For 8 crystals of space group I-42d that contain nitrogen, we calculated the band gap, formation energy and mean nearest-neighbour distance with PBE, using GPAW, and gathered the results in the table.

```
crystal  band gap (eV)  formation energy (eV/atom)  mean nearest-neighbour distance (Å)
GeSnN2           0.000                      0.3797                               2.0635
Ge2SnN4          0.806                      0.1756                               1.9038
AgPN2            1.867                      0.0367                               1.8472
InAlN2           1.295                     −0.5863                               1.9820
LiPN2            3.805                     −0.7551                               1.7704
TiSi2N4          2.088                     −0.9662                               1.7909
MgSiN2           3.474                     −1.0899                               1.8537
BeSiN2           3.543                     −1.1523                               1.7660
```

There is a clear tendency here for a larger mean nearest-neighbour distance to come with a smaller band gap. Compare InAlN2 with Ge2SnN4. InAlN2 has a larger mean nearest-neighbour distance, 1.9820 Å against 1.9038 Å, and still its band gap, at 1.295 eV, is larger than that of Ge2SnN4, at 0.806 eV. Of all the crystals here, GeSnN2 has the largest mean nearest-neighbour distance (2.0635 Å) and BeSiN2 the smallest (1.7660 Å). With 1.8472 Å and 1.8537 Å, AgPN2 and MgSiN2 are almost twins in mean nearest-neighbour distance. Their band gap is another matter: 1.867 eV for AgPN2, 3.474 eV for MgSiN2.